10 crystals that contain cobalt were calculated with PBE in SIESTA 5.4.2. The table gives their formation energy, maximum atomic spin moment, density and mean nearest-neighbour distance.

| crystal | formation energy (eV/atom) | max. spin moment of an atom (μB) | density (g/cm³) | mean nearest-neighbour distance (Å) |
|---|---|---|---|---|
| CaLi9Co2 (P6/mmm) | 0.2675 | 1.332 | 1.777 | 2.6400 |
| Al3Co2Ni (P-3m1) | -0.5936 | 0.511 | 5.990 | 2.4816 |
| TiCo2Sn (Heusler) | -0.3215 | 1.013 | 8.279 | 2.6461 |
| CoCu3 (R-3m) | 0.0792 | 1.576 | 8.885 | 2.5298 |
| Co2Cu2Ru (I4/mmm) | 0.2284 | 1.619 | 9.552 | 2.4937 |
| Co9Ni2Pt (P4/mmm) | -0.0103 | 1.734 | 10.249 | 2.4877 |
| TiCoNiIr (Pmmm) | -0.4924 | 0.979 | 11.706 | 2.6122 |
| Co2NiPt (Cmmm) | -0.0132 | 1.766 | 12.485 | 2.5599 |
| CoCuPt (P3m1) | 0.0424 | 1.801 | 13.325 | 2.5704 |
| Co2Ir2Ru (I4/mmm) | 0.0240 | 1.644 | 15.382 | 2.5718 |

The density is highest for Co2Ir2Ru at 15.382 g/cm³ and lowest for CaLi9Co2 at 1.777 g/cm³. A larger maximum atomic spin moment tends to go with a higher density in this set. The trend breaks for CoCu3 and TiCoNiIr. Although the maximum atomic spin moment of CoCu3 is larger, at 1.576 μB against 0.979 μB, its density of 8.885 g/cm³ is lower than the 11.706 g/cm³ of TiCoNiIr.